# Change in volume per atom and gap between filled and empty levels of point defects in crystals that contain silicon

For 6 point defects in crystals that contain silicon, the table gives the change in volume per atom and gap between filled and empty levels as calculated with HSEsol in the unnamed plane-wave code.

```json
[
  {"crystal": "SiO2", "crystal structure": "Ibam", "defect": "H-doped, cell of 54 atoms", "change in volume (%)": 3.8, "gap between filled and empty levels (eV)": 2.657},
  {"crystal": "SiC", "crystal structure": "R3m", "defect": "3.12% Se", "change in volume (%)": 2.2, "gap between filled and empty levels (eV)": 0.666},
  {"crystal": "BaSi2", "crystal structure": "Pnma", "defect": "Ru-doped, cell of 24 atoms", "change in volume (%)": -0.2, "gap between filled and empty levels (eV)": 0.290},
  {"crystal": "Si", "crystal structure": "Cmcm", "defect": "Co-doped, cell of 60 atoms", "change in volume (%)": -0.3, "gap between filled and empty levels (eV)": 0.520},
  {"crystal": "Ag2HgSiS4", "crystal structure": "I-42m", "defect": "Ga-doped, cell of 32 atoms", "change in volume (%)": -0.5, "gap between filled and empty levels (eV)": 0.000},
  {"crystal": "Y2Si2O7", "crystal structure": "C2/m", "defect": "16.7% Sc", "change in volume (%)": -2.3, "gap between filled and empty levels (eV)": 6.617}
]
```

The largest change in volume per atom belongs to H-doped SiO2, with 3.8 %. At the other end, the change in volume per atom of Y2Si2O7 with 16.7% Sc is smallest, with −2.3 %. We find no clear connection between the change in volume per atom and the gap between filled and empty levels of these crystals.